The rows hold 11 crystals of two elements. Their volume per atom and Fermi velocity are calculated values, obtained with PBEsol+SOC in VASP 6.6.1.

```
crystal     structure  volume per atom (Å³)  mean Fermi velocity (×10⁵ m/s)
TeSe           P4/mmm                 26.48                           13.76
GeSn            I-4m2                 22.71                           12.53
PtSn        NiAs type                 20.00                            9.41
HfRu        CsCl type                 16.42                            6.71
TaRh           P4/mmm                 15.37                            6.17
VSe           WC type                 15.01                            3.08
LaH2         fluorite                 14.56                            5.11
CuIr          WC type                 13.07                            2.70
LuH2         fluorite                 10.18                            7.13
Cu2C     antifluorite                  9.87                            6.74
TiH2         fluorite                  6.98                            1.91
```

Sort the rows by volume per atom, and the Fermi velocity mostly rises along with it. One exception is VSe. Its volume per atom is larger than that of Cu2C, 15.01 Å³ against 9.87 Å³. Yet its Fermi velocity is lower, 3.08 ×10⁵ m/s against 6.74 ×10⁵ m/s. TaRh and LuH2 are another exception. TaRh has the larger volume per atom, 15.37 Å³ against 10.18 Å³. Yet its Fermi velocity is lower, 6.17 ×10⁵ m/s against 7.13 ×10⁵ m/s.